Using VASP 6.6.1 at the PBEsol level, the band gap and volume per atom were computed for 16 crystals that contain sulfur, and the table below reports them.

```
crystal	structure	band gap (eV)	volume per atom (Å³)
K4Li4SeS3	I4mm	2.971	21.7
GeSnSb4S8	Cm	0.000	24.2
BaTi2PbS6	P4/mmm	0.000	21.2
TiSn3TeSe3S4	R3m	0.000	24.6
ScNbS4	I-4	1.681	26.6
MgCd3Te2SeS	Pmm2	0.743	29.7
Li5AgSO2	P4/mmm	2.469	12.9
Cd2SeS	I-42d	0.713	26.5
Ge2BiSbS5	Cm	0.320	23.2
Cd5SnSe4S2	P3m1	0.600	28.2
Cu2SnS3	Cm	0.000	19.6
SrSnS3	P6_3/mmc	0.000	24.3
Ga2SiS	I-42d	1.317	21.3
La4SeSO4	C2/m	2.628	19.7
Mg5Se2S3	I-4m2	2.769	23.9
ZnCu2SnSe3S	Cm	0.000	21.8
```

Among all entries, MgCd3Te2SeS shows the largest volume per atom and Li5AgSO2 the smallest volume per atom, with values of 29.7 Å³ and 12.9 Å³ respectively. The values for band gap and volume per atom appear unrelated in this table. The 3 crystals that contain cadmium have a mean volume per atom of 28.1 Å³, while the remaining crystals average 21.9 Å³.